Crystals that contain rhodium: maximum atomic spin moment, volume per atom and formation energy

We calculated maximum atomic spin moment, volume per atom and formation energy for 12 crystals that contain rhodium with PBE+U, running VASP 6.6.1. The values follow. The mean atomic masses are fixed by the formulas and were not calculated.

```
crystal,max. spin moment of an atom (μB),mean atomic mass (u),volume per atom (Å³),formation energy (eV/atom)
Ca3CrRhO6 (R-3c),2.96,33.7,12.1,-2.604
Ba3VRhO6 (C2/c),1.86,60.2,15.4,-2.567
LiMnRhF6 (P4_2nm),4.66,31.0,12.3,-2.562
Sr2MnRhO6 (P-3m1),3.03,42.9,12.5,-2.242
V2RhMoO8 (C2/m),1.67,35.7,12.4,-1.966
FeAgRhF6 (P4_2nm),3.79,42.3,14.1,-1.944
Mn3RhO6 (P2_1/c),4.22,36.4,10.8,-1.731
LiFe2Rh3O8 (R3m),4.23,39.7,11.1,-1.483
VRh3O6 (Cmmm),1.98,45.6,11.0,-1.449
Gd4Rh7Sb6 (Im-3m),6.90,122.3,20.3,-0.844
Eu3Rh3Sb4 (I-43d),6.71,125.2,25.1,-0.630
GdGa8Cu2Rh2 (Fmmm),6.93,80.6,16.2,-0.393
```

The largest maximum atomic spin moment is that of GdGa8Cu2Rh2, at 6.93 μB, and the smallest is that of V2RhMoO8, at 1.67 μB. Broadly, maximum atomic spin moment rises with formation energy. VRh3O6 and LiMnRhF6 go against this tendency. The formation energy of VRh3O6 is −1.449 eV/atom and that of LiMnRhF6 is −2.562 eV/atom, but the maximum atomic spin moment of VRh3O6, 1.98 μB, is smaller than that of LiMnRhF6, 4.66 μB. V2RhMoO8 and Ca3CrRhO6 are also an exception: V2RhMoO8 has the higher formation energy (−1.966 eV/atom against −2.604 eV/atom), yet its maximum atomic spin moment is smaller (1.67 μB against 2.96 μB). These calculations do not show whether all of these crystals can be made, and some exist only on paper.